Using PySCF 2.15.1, the minimum direct gaps were calculated at the PBEsol0 level for 11 crystals that contain sulfur, and the values are summarised in the following table. Prior to these calculations, all structures were relaxed with PBEsol. It should be borne in mind that the mean atomic mass is determined by the formula and not by the calculations.

```
crystal      structure  mean atomic mass (u)  minimum direct gap (eV)
Pb3SeS2          P-3m1                 127.4                      1.3
AgAuS             Cmcm                 112.3                      1.6
BaSn2PbS4         C2/m                  88.8                      2.0
Cd3HgS4          P-4m2                  83.3                      2.0
AuCSN           P6_3mc                  63.8                      2.6
GaInS2          Pmn2_1                  62.2                      3.2
KAuS              Cmcm                  89.4                      3.5
AgCSN           P6_3mc                  41.5                      3.7
ZnS        zinc blende                  48.7                      3.8
TaCu3S4          P-43m                  62.5                      4.0
LiCSN           P6_3mc                  16.3                      6.4
```

In general, the mean atomic mass tends to be lower where the minimum direct gap is larger. KAuS and Cd3HgS4 depart from this pattern: with 3.5 eV against 2.0 eV, KAuS has the larger minimum direct gap, yet its mean atomic mass of 89.4 u is higher than the 83.3 u found for Cd3HgS4. Of the crystals considered, LiCSN has the largest minimum direct gap, at 6.4 eV, whereas Pb3SeS2, at 1.3 eV, has the smallest.